Table of elastic constant C13, effective electron mass and elastic constant C33 for crystals of space group P4/mmm

Below are elastic constant C13, effective electron mass and elastic constant C33 for 9 crystals of space group P4/mmm. Every value is a calculated result. The calculations used PBEsol and were run in GPAW 26.7.0.

| crystal | C13 (GPa) | electron mass (mₑ) | C33 (GPa) |
|---|---|---|---|
| Rb2SnPbI6 | 4.4 | 0.1 | 44.1 |
| KAgCl2 | 16.1 | 0.3 | 69.3 |
| SrMgS2 | 24.5 | 0.2 | 135.3 |
| YH2F | 6.3 | 0.8 | 227.7 |
| BaSrZr2O6 | 77.2 | 0.5 | 326.3 |
| Sr2ZrHfO6 | 74.7 | 0.5 | 359.0 |
| Al2GaF9 | 36.6 | 0.7 | 316.6 |
| CaMgS2 | 30.0 | 0.3 | 144.9 |
| Cs3I2Br | 7.1 | 0.3 | 27.0 |

The effective electron mass is largest for YH2F (0.8 mₑ) and smallest for Rb2SnPbI6 (0.1 mₑ). The elastic constant C33 and the effective electron mass mostly rise together. Where the elastic constant C33 is higher, the effective electron mass is usually larger too. The tendency does not hold for every pair. For Sr2ZrHfO6, the elastic constant C33 is higher than for YH2F (359.0 GPa and 227.7 GPa), but the effective electron mass is smaller (0.5 mₑ and 0.8 mₑ).